## Table of substitution energy, distance to the site's neighbours and change in volume per atom for cobalt-doped crystals

For this exercise we computed the substitution energy, distance to the site's neighbours and change in volume per atom of 9 cobalt-doped crystals with PET-OMat-S, using UPET 0.3.1, and collected the results in the following table.

```
crystal  crystal structure                                                             defect  substitution energy (eV)  mean distance to neighbours (Å)  change in volume (%)
PdPtSi               I-4m2                                         Co-doped, cell of 24 atoms                      0.42                            2.374                  -1.4
CdPd5Se             P4/mmm                                         Co-doped, cell of 28 atoms                      1.76                            2.792                  -1.3
In2Pt         antifluorite                                         Co-doped, cell of 24 atoms                      1.78                            2.701                  -1.2
V3Pt                 Pm-3n                                         Co-doped, cell of 32 atoms                      1.04                            2.622                  -1.2
Ru                     fcc                                         Co-doped, cell of 27 atoms                      0.33                            2.680                  -0.8
WN                 WC type                                         Co-doped, cell of 36 atoms                     -0.61                            2.284                  -0.8
Ga5Ni               I4/mcm                                         Co-doped, cell of 24 atoms                     -0.10                            2.572                  -0.6
AlNi                P4/mmm  Co-doped, −1% biaxial strain in the (001) plane, cell of 32 atoms                      0.21                            2.485                  -0.1
Fe5SiB2             I4/mcm                                         Co-doped, cell of 32 atoms                      0.07                            2.127                  -0.1
```

The distance to the site's neighbours ranges from 2.127 Å for Co-doped Fe5SiB2 up to 2.792 Å for Co-doped CdPd5Se. On the whole, the substitution energy rises along with the distance to the site's neighbours: where the distance to the site's neighbours is larger, the substitution energy is usually higher too. You can see an exception in Co-doped Ga5Ni and Co-doped PdPtSi: Co-doped Ga5Ni has the larger distance to the site's neighbours of the two, 2.572 Å compared with 2.374 Å, and still its substitution energy (-0.10 eV) is lower than that of Co-doped PdPtSi (0.42 eV). With distances to the site's neighbours of 2.701 Å and 2.680 Å, Co-doped In2Pt and Co-doped Ru are practically alike in this respect, but their substitution energies of 1.78 eV and 0.33 eV are clearly apart.